Table of effective hole mass and formation energy for crystals that contain magnesium

The data set covers 10 crystals that contain magnesium. For each crystal it gives effective hole mass and formation energy, calculated with r2SCAN using VASP.

| crystal | hole mass (mₑ) | formation energy (eV/atom) |
|---|---|---|
| Mg4ZnCd2O7 (Cm) | 1.3 | -2.236 |
| Mg2PbS3O12 (P6_3/m) | 2.5 | -1.991 |
| CaMg2Se3 (P-3m1) | 0.4 | -1.725 |
| Mg2HgSe2S (Cmc2_1) | 0.5 | -1.078 |
| Mg3ZnW4N8 (C2/m) | 0.4 | -0.940 |
| MgSiP2 (I-42d) | 0.4 | -0.526 |
| Mg5CdAs4 (P-42m) | 0.5 | -0.519 |
| MgZnCd2Hg2Te6 (C2) | 0.2 | -0.513 |
| Mg3Zn3As4 (P-42m) | 0.2 | -0.320 |
| Mg2Ge2SbAs2P (C2) | 0.2 | -0.301 |

A larger effective hole mass tends to go with a lower formation energy. Compare Mg5CdAs4 with CaMg2Se3. The effective hole mass of Mg5CdAs4, 0.5 mₑ, is larger than the 0.4 mₑ of CaMg2Se3. The formation energy of Mg5CdAs4, -0.519 eV/atom, is higher than the -1.725 eV/atom of CaMg2Se3. This goes against the tendency. The mean formation energy is -0.380 eV/atom for the 3 crystals that contain arsenic. For the remaining crystals it is -1.287 eV/atom.